The shear modulus, volume per atom and bulk modulus of crystals of space group Pm

Using UPET at the PET-OMat-S level, we obtain the shear modulus, volume per atom and bulk modulus for 11 crystals of space group Pm. The table below summarizes them.

| crystal | shear modulus (GPa) | volume per atom (Å³) | bulk modulus (GPa) |
|---|---|---|---|
| In3BSb4 | 22 | 31.2 | 44.12 |
| Zn2Hg4Te3Se3 | 15 | 31.2 | 39.22 |
| AlGa8InSb10 | 27 | 30.7 | 42.97 |
| Fe3NiSbAs7 | 75 | 16.2 | 121.39 |
| LiPd3Pt6 | 59 | 15.2 | 190.25 |
| Ni2Pd2Si3Sn | 46 | 14.9 | 132.24 |
| Ti4Al4NiCu3 | 71 | 14.5 | 119.62 |
| Ti2CoCu | 24 | 13.7 | 140.91 |
| CdCu3O4 | 19 | 12.5 | 95.95 |
| CoNi2Si2Ge | 61 | 12.0 | 167.30 |
| Fe2NiOsB4 | 111 | 8.6 | 255.46 |

The table shows a general tendency for the volume per atom to drop as the bulk modulus grows. LiPd3Pt6 and CdCu3O4 depart from the trend. With a bulk modulus of 190.25 GPa, LiPd3Pt6 exceeds CdCu3O4 (95.95 GPa), yet the volume per atom of LiPd3Pt6, 15.2 Å³, is larger than that of CdCu3O4, 12.5 Å³. Averaged over the 3 crystals that contain antimony, the volume per atom is 26.0 Å³. For the rest of the table it is 15.3 Å³.